For 11 crystals of space group Cmmm I calculated the band gaps with G0W0@PBE, running the calculations in VASP. The table lists the results. All structures come from an earlier relaxation with LDA, and I used them as they were. Unlike the other columns, the mean atomic mass needs no calculation beyond the formula.

| crystal | band gap (eV) | mean atomic mass (u) |
|---|---|---|
| Ta2O5 | 3.46 | 63 |
| NbAlO4 | 3.03 | 31 |
| TiSiO4 | 2.93 | 23 |
| HfSnO4 | 4.18 | 60 |
| Sc3AlN4 | 0.98 | 27 |
| Sc3GaN4 | 1.31 | 33 |
| Sc3InN4 | 1.67 | 38 |
| BaZr2PbO6 | 4.05 | 62 |
| HfGeO4 | 3.52 | 53 |
| ZrSnO4 | 3.90 | 46 |
| ZrTi3O8 | 3.38 | 30 |

As a rule, the mean atomic mass is higher where the band gap is larger, though not in every case. Against this tendency, the mean atomic mass of ZrTi3O8 (30 u) is lower than that of Sc3InN4 (38 u), although ZrTi3O8 has a larger band gap (3.38 eV against 1.67 eV). TiSiO4 and Sc3GaN4 also go against the tendency. TiSiO4 has the larger band gap (2.93 eV against 1.31 eV), yet its mean atomic mass of 23 u is lower than that of Sc3GaN4, which is 33 u. Of all the crystals here, HfSnO4 has the largest band gap (4.18 eV) and Sc3AlN4 the smallest band gap (0.98 eV). The 8 crystals that contain oxygen have a mean band gap of 3.56 eV, the others one of 1.32 eV. Replacing one element by the next one down its group raises the band gap each time: Sc3AlN4 0.98 eV, Sc3GaN4 1.31 eV, Sc3InN4 1.67 eV.